For 8 crystals that contain lanthanum, the density and volume per atom given here come from PBEsol calculations run in Quantum ESPRESSO 7.5.

```
crystal              density (g/cm³)  volume per atom (Å³)
La2Y2Si3 (P-6m2)               4.208                30.436
La3Sc3Tl2C2 (P-4m2)            7.208                22.676
La3Sc3In2C2 (P-4m2)            5.900                22.664
LaScS3 (P3m1)                  4.170                22.302
LaZnNi (P-62m)                 7.684                18.943
LaRu3SiGe (P6/mmm)             8.985                16.721
La4B2N5 (C2/m)                 6.705                14.574
LaScO3 (R3c)                   5.862                13.136
```

- The densities span 4.170 g/cm³ (LaScS3) to 8.985 g/cm³ (LaRu3SiGe).
- The table gives no sign of a systematic relation between volume per atom and density.
- To obtain the density in g/cm³, divide the mean atomic mass (u) by the volume per atom (Å³) and multiply by 1.6605.